Below you will find 10 crystals that contain platinum. Their maximum lasting d-shell moment and maximum instantaneous d-shell moment were calculated with PBEsol+DMFT, and w2dynamics 1.1.5 on the bands of Quantum ESPRESSO 7.5 was the program used. For the geometry, the structures were taken as relaxed earlier with PBEsol. DMFT describes the paramagnet at 600 K. Keep in mind that the mean atomic mass needs no calculation of this kind, since the formula already fixes it.

<table>
<tr><th>crystal</th><th>structure</th><th>mean atomic mass (u)</th><th>max. lasting moment of a d shell (μB)</th><th>max. instantaneous moment of a d shell (μB)</th></tr>
<tr><td>PdPtSe4</td><td>P2_1/c</td><td>102.9</td><td>0.062</td><td>0.9</td></tr>
<tr><td>Ni3Pt</td><td>Cu3Au type</td><td>92.8</td><td>0.308</td><td>1.1</td></tr>
<tr><td>Co2NiPt</td><td>P4/mmm</td><td>92.9</td><td>1.197</td><td>1.7</td></tr>
<tr><td>CoPt7</td><td>Fm-3m</td><td>178.1</td><td>1.899</td><td>2.0</td></tr>
<tr><td>Fe6PtGe</td><td>P4/mmm</td><td>75.3</td><td>2.018</td><td>2.4</td></tr>
<tr><td>FeCoNiPt</td><td>Pmmm</td><td>92.1</td><td>2.513</td><td>2.8</td></tr>
<tr><td>Fe2Ni2Pt5Si</td><td>P4/mmm</td><td>123.3</td><td>2.598</td><td>2.8</td></tr>
<tr><td>CrPt5</td><td>Cmmm</td><td>171.2</td><td>3.151</td><td>3.5</td></tr>
<tr><td>MnPt5</td><td>Cmmm</td><td>171.7</td><td>3.905</td><td>4.0</td></tr>
<tr><td>MnPt7</td><td>Cmmm</td><td>177.6</td><td>3.913</td><td>4.0</td></tr>
</table>

Next, compare maximum instantaneous d-shell moment and maximum lasting d-shell moment. In this table, a larger maximum instantaneous d-shell moment usually goes along with a larger maximum lasting d-shell moment. The largest maximum lasting d-shell moment belongs to MnPt7, at 3.913 μB. At the other end sits PdPtSe4, whose maximum lasting d-shell moment of 0.062 μB is the smallest in the table.